Listed below are the maximum zone-centre phonon frequency without LO shift, density and elastic constant C11 of 19 crystals of three elements. All values were calculated with MACE-MPA-0 using MACE.

```
crystal           structure  max. phonon at Γ, no LO shift (cm⁻¹)  density (g/cm³)  C11 (GPa)
Mg2SeS                P-4m2                                295.99             2.63       82.8
HfSiO4                F-43m                               1000.94             3.20      125.8
Sc2TeO6                 R-3                                781.08             3.82       99.5
MgGeN2                P-6m2                                640.98             4.47      197.0
Li6FePb2              P-62m                                309.12             4.84       48.4
LaB5C                  P4mm                               1289.07             4.91      441.6
SrSiO3     cubic perovskite                                594.17             5.40      304.2
Tl2ICl               P4/mmm                                 62.55             5.77       23.4
GaCuO2                P-6m2                                413.15             5.93      148.9
CuSnO3                  R32                                581.52             6.55      211.1
Al2CoRu             Heusler                                334.58             7.04      351.0
NbCo2Cu                P3m1                                235.10             8.55      210.8
Mn2FeSb               F-43m                                202.37             8.79      151.6
CoAg2Sn               F-43m                                160.32             9.67      100.9
Fe4Co3Pt             P4/mmm                                257.65            10.06      273.9
Fe3Ni4Pt             P4/mmm                                250.08            10.36      341.7
AgAuPb4                I422                                116.46            11.67       56.7
Al2Au3Pd3              R-3m                                269.62            11.91      172.6
InAgAu2               F-43m                                125.31            13.48       80.8
```

A tendency is seen for the maximum zone-centre phonon frequency without LO shift to be lower in crystals whose density is higher. Al2Au3Pd3 does not follow this tendency. Compared with Tl2ICl, it has the higher density (11.91 g/cm³ against 5.77 g/cm³), but the higher maximum zone-centre phonon frequency without LO shift (269.62 cm⁻¹ against 62.55 cm⁻¹).

The density of Li6FePb2 (4.84 g/cm³) is close to that of LaB5C (4.91 g/cm³), while the maximum zone-centre phonon frequency without LO shift differs markedly: 309.12 cm⁻¹ against 1289.07 cm⁻¹. The 3 crystals that contain gold have a mean density of 12.35 g/cm³, the others one of 6.37 g/cm³. InAgAu2 has the highest density of the table, 13.48 g/cm³, and Mg2SeS the lowest, 2.63 g/cm³.